Crystals of space group Im-3m that contain nickel, with calculated elastic constant C44 and lattice parameter a

Using UPET and PET-OMat-S, the elastic constant C44 and lattice parameter a were calculated for 10 crystals of space group Im-3m that contain nickel. The results are tabulated below.

\begin{tabular}{lrr}
\hline
crystal & C44 (GPa) & a (Å) \\
\hline
Al3Ni4Pt & 141.46 & 5.8330 \\
NiRu7 & 137.23 & 6.0548 \\
Co3NiPt4 & 127.07 & 6.0024 \\
Mn3Ni5 & 119.76 & 5.7416 \\
Al4Ni3Rh & 114.43 & 5.8483 \\
TiAl3Ni4 & 92.35 & 5.8390 \\
Ga4NiIr3 & 69.54 & 6.0702 \\
Zr4Ni7Ge6 & 65.65 & 7.9367 \\
Ti4Ni7Ge6 & 57.87 & 7.7155 \\
Hf4Ni7Ge6 & 55.88 & 7.8964 \\
\hline
\end{tabular}

The largest lattice parameter a in the table belongs to Zr4Ni7Ge6 (7.9367 Å), and the smallest to Mn3Ni5 (5.7416 Å). In general, the elastic constant C44 falls as the lattice parameter a rises, though not in every case. NiRu7 and TiAl3Ni4 run counter to this tendency. NiRu7 has the larger lattice parameter a of the two, 6.0548 Å against 5.8390 Å, but a higher elastic constant C44, 137.23 GPa against 92.35 GPa. In the sequence Ti4Ni7Ge6 7.7155 Å, Zr4Ni7Ge6 7.9367 Å, Hf4Ni7Ge6 7.8964 Å, where a single element descends its group, the lattice parameter a is not monotonic.